## Status of the surface energy and band gap calculations for films that contain hydrogen

I have now computed surface energy and band gap for 9 films that contain hydrogen with PBEsol, running FLEUR, and the results are collected in the following table.

```
crystal,crystal structure,film,surface energy (J/m²),band gap (eV)
NaH(001),rock salt,16.8 Å,0.23,3.5
BaHCl(100),P4/nmm,10.9 Å,0.49,3.3
LaH2F(11-20),P6/mmm,4.1 Å,0.52,3.1
CaH2(010),Pnma,7.1 Å,0.75,3.0
LiH(110),rock salt,12.6 Å,0.81,2.7
BaH2(001),Pnma,15.5 Å,0.51,2.5
Ca2HN(10-10),P-3m1,9.0 Å,0.84,1.3
NiH(001),rock salt,9.2 Å,1.58,0.0
LaH2(111),fluorite,9.7 Å,0.70,0.0
```

Broadly, a crystal with a higher surface energy has a smaller band gap in these results. The trend fails for CaH2(010) and BaH2(001). CaH2(010) leads in surface energy, 0.75 J/m² to 0.51 J/m², and yet its band gap of 3.0 eV is larger than the 2.5 eV of BaH2(001). I see a further case with LiH(110) and LaH2(111): LiH(110) has the higher surface energy (0.81 J/m², compared with 0.70 J/m² for LaH2(111)), but its band gap is larger, at 2.7 eV against 0.0 eV. I find the highest surface energy for NiH(001), at 1.58 J/m², and the lowest surface energy for NaH(001), at 0.23 J/m².